The table below lists the surface energy relative to the bulk and H2, electron affinity and band gap of 7 films with (100) faces that contain germanium, calculated with r2SCAN in VASP 6.6.1.

| crystal | crystal structure | film | surface energy against bulk and H2 (J/m²) | electron affinity (eV) | band gap (eV) |
|---|---|---|---|---|---|
| GeSiC2(100) | P-4m2 | 4.7 Å, H-capped | -0.192 | 1.979 | 3.079 |
| SiGe4(100) | C2/m | 17.2 Å, H-capped | 0.473 | 3.555 | 0.992 |
| SiGe2(100) | Imma | 7.9 Å, H-capped | 0.267 | 3.193 | 1.449 |
| SiGe3(100) | C2/m | 13.0 Å, H-capped | 0.295 | 3.586 | 1.003 |
| Si5Ge(100) | Imm2 | 3.9 Å, H-capped | 0.162 | 2.873 | 2.349 |
| Ge(100) | P4_32_12 | 8.9 Å, H-capped | 0.385 | 3.765 | 1.377 |
| SiGe(100) | Ama2 | 9.8 Å, H-capped | 0.230 | 3.419 | 1.218 |

In general, where the band gap is larger, the surface energy relative to the bulk and H2 is lower, with some exceptions. SiGe2(100) and SiGe(100) go against this: SiGe2(100) has a band gap of 1.449 eV and SiGe(100) one of 1.218 eV, but the surface energy relative to the bulk and H2 is 0.267 J/m² for SiGe2(100) and 0.230 J/m² for SiGe(100), so that of SiGe2(100) is higher. The largest band gap belongs to GeSiC2(100), and the smallest to SiGe4(100).